The table below gathers 11 crystals of space group Imm2 that contain oxygen and gives their volume per atom, bulk modulus, effective hole mass and transverse speed of sound, all calculated with PBEsol in the unnamed code.

| crystal | volume per atom (Å³) | bulk modulus (GPa) | hole mass (mₑ) | transverse speed of sound (km/s) |
|---|---|---|---|---|
| BaSrCa2Sb2O | 28.862 | 40 | 0.207 | 2.3 |
| CsRbO2 | 23.535 | 26 | 1.785 | 1.1 |
| CsRb5O6 | 22.241 | 28 | 2.316 | 1.5 |
| MgZn4S4O | 17.768 | 82 | 0.562 | 2.9 |
| MgZn4S3O2 | 16.126 | 92 | 0.454 | 2.8 |
| SrHf2PbO6 | 13.642 | 165 | 1.795 | 3.0 |
| SiGeSnPbO8 | 10.779 | 206 | 1.444 | 3.6 |
| LuYAl2O6 | 9.992 | 200 | 1.025 | 3.9 |
| TiSiGeSnO8 | 9.927 | 232 | 1.552 | 4.7 |
| TiZn2Ni2SiO8 | 9.913 | 197 | 1.646 | 3.5 |
| ZnSiO3 | 8.737 | 213 | 0.973 | 4.2 |

In most cases, the crystals with the higher transverse speed of sound are also the ones with the higher bulk modulus. Not every crystal follows suit. Although MgZn4S4O exceeds MgZn4S3O2 in transverse speed of sound, with 2.9 km/s against 2.8 km/s, its bulk modulus of 82 GPa is lower than that of MgZn4S3O2, which is 92 GPa. CsRbO2 has the lowest transverse speed of sound in the table (1.1 km/s), and TiSiGeSnO8 the highest (4.7 km/s). Averaged over the 4 crystals that contain silicon, the transverse speed of sound comes to 4.0 km/s. The remaining crystals average 2.5 km/s.